Calculated density and mean nearest-neighbour distance of crystals of space group C222

For 17 crystals of space group C222, the table gives the density and mean nearest-neighbour distance. The calculations used r2SCAN as implemented in VASP. Mean atomic masses are taken from the formulas, not from the calculations.

| crystal | density (g/cm³) | mean atomic mass (u) | mean nearest-neighbour distance (Å) |
|---|---|---|---|
| ZnBe2Cl6 | 1.948 | 32.9 | 2.0532 |
| TiGe2O6 | 2.973 | 32.1 | 1.7566 |
| Al6SbAs4P | 3.626 | 51.2 | 2.4465 |
| ZrTi3O8 | 4.122 | 30.2 | 1.9457 |
| Al8CoCu3 | 4.575 | 38.8 | 2.4542 |
| ScNb2GaO8 | 4.644 | 35.7 | 1.9560 |
| Zr3MoO8 | 4.924 | 41.5 | 2.0453 |
| Zr2HfTiO8 | 5.502 | 44.7 | 2.0115 |
| Zr2HfGeO8 | 5.879 | 46.8 | 1.9760 |
| HfVMo2O8 | 6.013 | 45.8 | 1.9767 |
| CdHgAs2P2 | 6.021 | 87.5 | 2.3976 |
| Ge2BiSb3Se8 | 6.042 | 96.5 | 2.8128 |
| Y2FeCo3B4 | 6.339 | 45.4 | 2.1572 |
| HfTi2VSi4Ge4 | 6.702 | 60.7 | 2.5619 |
| HfVIr2O8 | 8.401 | 61.8 | 1.9459 |
| W2MoSi6 | 8.742 | 70.2 | 2.5585 |
| Ta3Si2Ge4 | 10.590 | 98.8 | 2.6019 |

Where the mean atomic mass is higher, the mean nearest-neighbour distance is usually larger too. HfVIr2O8 and Al8CoCu3 go against this tendency. The mean atomic mass of HfVIr2O8 is higher (61.8 u against 38.8 u), yet its mean nearest-neighbour distance is smaller (1.9459 Å against 2.4542 Å).

Zr2HfGeO8 and ZnBe2Cl6 likewise depart from the trend. Of the two, Zr2HfGeO8 has the higher mean atomic mass (46.8 u and 32.9 u). The mean nearest-neighbour distance of Zr2HfGeO8 (1.9760 Å) is nonetheless smaller than that of ZnBe2Cl6 (2.0532 Å). The mean atomic mass of HfTi2VSi4Ge4 (60.7 u) is close to that of HfVIr2O8 (61.8 u). The mean nearest-neighbour distance, however, is 2.5619 Å for HfTi2VSi4Ge4 and 1.9459 Å for HfVIr2O8. At 2.8128 Å, the mean nearest-neighbour distance of Ge2BiSb3Se8 is the largest in the set. The mean nearest-neighbour distance of TiGe2O6 is the smallest, at 1.7566 Å.